# Crystals of space group P-4m2 that contain oxygen: density and volume per atom

The table holds calculated density and volume per atom of 14 crystals of space group P-4m2 that contain oxygen. Method: PET-MAD-S 1.6. Program: UPET 0.3.1. No calculation is needed for the mean atomic mass. The formula gives it.

\begin{tabular}{lrrr}
\hline
crystal & density (g/cm³) & volume per atom (Å³) & mean atomic mass (u) \\
\hline
Hf3NbO8 & 9.6 & 10.9 & 63.0 \\
HfNbO4 & 8.6 & 10.8 & 55.9 \\
LaTaO4 & 8.5 & 12.4 & 64.0 \\
ZrHfO4 & 8.2 & 11.2 & 55.6 \\
ZrHf2TiO8 & 7.9 & 10.9 & 52.0 \\
TaAlO4 & 7.6 & 9.8 & 45.3 \\
ZrHfNb2O8 & 7.5 & 10.8 & 48.6 \\
HfSiO4 & 7.2 & 10.5 & 45.1 \\
Zr2HfTiO8 & 6.8 & 10.9 & 44.7 \\
ZrSnO4 & 6.6 & 11.4 & 45.7 \\
ZrHfTi2O8 & 6.5 & 10.6 & 41.1 \\
ScNbO4 & 5.3 & 10.5 & 33.6 \\
CaZnO2 & 4.4 & 13.0 & 34.4 \\
Ti3GeO8 & 4.3 & 11.2 & 28.7 \\
\hline
\end{tabular}

The volume per atom is largest for CaZnO2 (13.0 Å³) and smallest for TaAlO4 (9.8 Å³). No clear link between the volume per atom and the mean atomic mass appears here. For Hf3NbO8 and ZrHfNb2O8, the volume per atom is close: 10.9 Å³ and 10.8 Å³. The mean atomic mass, however, is 63.0 u for Hf3NbO8 and 48.6 u for ZrHfNb2O8.